## Crystals that contain niobium: formation energy and mean nearest-neighbour distance

The following table contains calculated values of the formation energy and mean nearest-neighbour distance for 11 crystals that contain niobium. The calculations were carried out in Quantum ESPRESSO with rev-vdW-DF2. The mean atomic mass is determined by the formula alone and does not come from the calculations.

| crystal | formation energy (eV/atom) | mean atomic mass (u) | mean nearest-neighbour distance (Å) |
|---|---|---|---|
| NbAlF8 (Amm2) | -3.23 | 27 | 1.7767 |
| NbTe2 (Pa-3) | -0.05 | 116 | 2.8253 |
| NbPtSe2S2 (P3m1) | -0.70 | 85 | 2.4884 |
| NbMoSnSe6 (P3m1) | -0.46 | 87 | 2.6299 |
| Nb2ReMoS8 (Pmm2) | -0.99 | 60 | 2.4328 |
| NbWSe3S (P3m1) | -0.81 | 91 | 2.5291 |
| NbBSe (R-3m) | -0.87 | 61 | 2.3006 |
| NbReW2Se8 (Pmm2) | -0.62 | 107 | 2.5399 |
| NbReW2S8 (Pmm2) | -1.00 | 75 | 2.4126 |
| TaNbSeS3 (P3m1) | -1.11 | 75 | 2.4973 |
| Nb2Mo2Se7S (P3m1) | -0.81 | 80 | 2.5504 |

A higher mean atomic mass tends to go with a larger mean nearest-neighbour distance in this table. An exception is found in NbWSe3S and Nb2Mo2Se7S: NbWSe3S has the higher mean atomic mass of the two (91 u against 80 u), yet its mean nearest-neighbour distance is smaller than that of Nb2Mo2Se7S (2.5291 Å against 2.5504 Å). In this set, the mean nearest-neighbour distance is largest for NbTe2 and smallest for NbAlF8, with values of 2.8253 Å and 1.7767 Å.